Calculated band gaps for crystals that contain indium

Calculated band gaps of 10 crystals that contain indium. Method PBE, program VASP. Geometries come from a relaxation with LDA. Mean atomic mass: from the formula, not from the calculations.

```
crystal	band gap (eV)	mean atomic mass (u)
Al2GaInO6 (R3)	3.4	33.45
GaInPt4 (P-6m2)	0.0	160.81
InMo3Te3 (P6_3/m)	0.0	112.21
GaInN2 (Pmn2_1)	0.6	53.14
GaInP2 (Pmn2_1)	1.1	61.62
Sc3AlInN5 (R3m)	0.9	34.67
GaInNi4 (P-6m2)	0.0	69.89
InAlSb2 (F-43m)	0.7	96.33
In2O3 (R-3c)	1.4	55.53
GaInCo4 (P-6m2)	0.0	70.05
```

For the 3 crystals that contain aluminium, the mean band gap is 1.7 eV, compared with 0.4 eV for the rest. Crystals with a larger band gap mostly have a lower mean atomic mass. GaInP2 and GaInN2 go against this. GaInP2 has the larger band gap (1.1 eV against 0.6 eV) but a higher mean atomic mass (61.62 u against 53.14 u).